Table of band gaps: crystals of space group C2/m

I computed the band gaps for 15 crystals of space group C2/m with HSE06@PBE, using GPAW, and collect the results in the following table. The geometries come from a prior relaxation with r2SCAN. The column of mean atomic mass needs no calculation, since the formula determines it.

```
crystal     band gap (eV)  mean atomic mass (u)
ZrO2                 6.35                  41.1
Zr3HfO8              5.42                  48.3
La5YTa2O14           5.25                  62.2
CaH2CClO3            5.24                  17.2
Ba2LaNbO6            5.02                  60.2
Rb6IBr5              4.79                  86.6
Sr2SO5               4.72                  35.9
C                    4.67                  12.0
Sr2HfPbO6            3.86                  65.7
In2Ge2O7             3.75                  44.3
La2AlBiO6            3.65                  61.0
GaAlN2               3.46                  31.2
Mg3ZnS4              2.73                  33.3
Cs2AgAuO2            2.45                 100.4
In2O3                2.45                  55.5
```

Nearly the same mean atomic mass does not mean the same band gap here: La5YTa2O14 has 62.2 u and 5.25 eV, La2AlBiO6 has 61.0 u and 3.65 eV. Knowing the mean atomic mass of a crystal in this table tells me little about its band gap.